# On the electron affinity, band gap and ionisation energy of films with (100) faces

For 7 films with (100) faces, electron affinity, band gap and ionisation energy were calculated with r2SCAN+rVV10 in VASP and are tabulated below. These calculations use structures relaxed with PBEsol.

| crystal | crystal structure | film | electron affinity (eV) | band gap (eV) | ionisation energy (eV) |
|---|---|---|---|---|---|
| SiO2(100) | rutile | 6.3 Å | 3.80 | 5.372 | 9.168 |
| Ga2O3(100) | C2/m | 17.9 Å | 4.53 | 2.867 | 7.398 |
| Al5As3P2(100) | I-4m2 | 4.0 Å | 3.68 | 2.264 | 5.949 |
| Bi2Se3(100) | Pnma | 5.8 Å | 4.39 | 1.266 | 5.652 |
| ZrO2(100) | P4_2/nmc | 9.0 Å | 1.88 | 3.485 | 5.362 |
| MgHg4Te5(100) | I-4m2 | 6.9 Å | 4.07 | 0.995 | 5.068 |
| Pb4TeSe2S(100) | I4/mmm | 9.2 Å | 3.70 | 0.561 | 4.258 |

The largest band gap belongs to SiO2(100) (5.372 eV), the smallest to Pb4TeSe2S(100) (0.561 eV). Broadly, a crystal with a higher ionisation energy also has a larger band gap.

An exception: Al5As3P2(100) has the higher ionisation energy (5.949 eV against 5.362 eV for ZrO2(100)) but a smaller band gap (2.264 eV against 3.485 eV). Mean band gap: 3.908 eV for the 3 crystals that contain oxygen, 1.272 eV for the others.